**Calculated mean nearest-neighbour distance and density of states near the Fermi level for films that contain carbon**

Below are mean nearest-neighbour distance and density of states near the Fermi level for 15 films that contain carbon. All numbers come from PBEsol calculations run in Quantum ESPRESSO.

```
crystal,crystal structure,film,mean nearest-neighbour distance (Å),DOS within 0.2 eV of the Fermi level (states/eV per atom)
V2C(10-10),CdI2 type,12.4 Å,1.99,0.8
Ti3CN2(010),C2/c,9.0 Å,2.04,0.5
Si2GeC(100),P-4m2,15.6 Å,2.06,0.1
HfTi2CN2(110),I4/mmm,8.8 Å,2.07,0.3
Si5GeC2(11-20),R3m,8.2 Å,2.07,0.2
Nb2CN(100),Imm2,7.6 Å,2.09,0.7
HfTa2V2C5(010),Immm,4.4 Å,2.09,0.4
Zr5CN4(100),C2/m,4.7 Å,2.10,0.5
Hf2Mo2CN(100),Cmmm,13.9 Å,2.11,0.7
MoC(10-10),–,"8 Å, C at the surface",2.12,0.4
Ta2VC3(001),Immm,18.5 Å,2.13,0.5
Zr2HfCN2(10-10),P-3m1,11.2 Å,2.17,0.3
Nb2CS(11-20),P6_3/mmc,8.2 Å,2.23,0.5
Zr4CN3(10-10),–,"11 Å, C at the surface",2.25,0.4
ScC(001),rock salt,9.3 Å,2.29,0.8
```

At 2.29 Å, the mean nearest-neighbour distance of ScC(001) is the largest in the set, while V2C(10-10) sits at the bottom with 1.99 Å. No clear relation between mean nearest-neighbour distance and density of states near the Fermi level shows up in this table. With mean nearest-neighbour distances of 2.11 Å and 2.12 Å, Hf2Mo2CN(100) and MoC(10-10) are close, but their densities of states near the Fermi level of 0.7 states/eV per atom and 0.4 states/eV per atom are not.